## The density and mean nearest-neighbour distance of crystals of space group R-3m

For 16 crystals of space group R-3m, the density and mean nearest-neighbour distance were calculated with r2SCAN using VASP 6.6.1, and the results are collected in the following table. The mean atomic mass is derived from the composition given by the formula, not from any calculation.

| crystal | density (g/cm³) | mean atomic mass (u) | mean nearest-neighbour distance (Å) |
|---|---|---|---|
| Zr2Al4C5 | 4.40 | 32 | 2.090 |
| In4C3 | 6.91 | 71 | 2.235 |
| CrW4 | 17.51 | 157 | 2.674 |
| V2SiC | 5.16 | 35 | 2.165 |
| La4Si3O12 | 6.70 | 44 | 1.912 |
| InHg | 10.08 | 158 | 3.054 |
| Pt3Te4 | 10.65 | 157 | 2.648 |
| Ru3W | 14.02 | 122 | 2.650 |
| YFe3 | 6.76 | 64 | 2.598 |
| Ti7CN6 | 5.32 | 31 | 2.121 |
| Cu4Pt | 11.91 | 90 | 2.532 |
| TiVC2 | 5.37 | 31 | 2.104 |
| MnB2 | 5.64 | 26 | 1.854 |
| K2SeBr3Cl3 | 3.12 | 56 | 2.689 |
| Hf2Ta3C5 | 13.74 | 96 | 2.253 |
| CsPt2Te3 | 7.40 | 151 | 2.797 |

In this set, InHg stands at the top in mean nearest-neighbour distance, with 3.054 Å, and MnB2 at the bottom, with 1.854 Å. As a rule, though not without exceptions, the crystals whose mean nearest-neighbour distance is larger are also those whose mean atomic mass is higher. The comparison of K2SeBr3Cl3 with Hf2Ta3C5 runs against this pattern. Although K2SeBr3Cl3 has a larger mean nearest-neighbour distance (2.689 Å versus 2.253 Å), its mean atomic mass of 56 u is lower than that of Hf2Ta3C5 (96 u).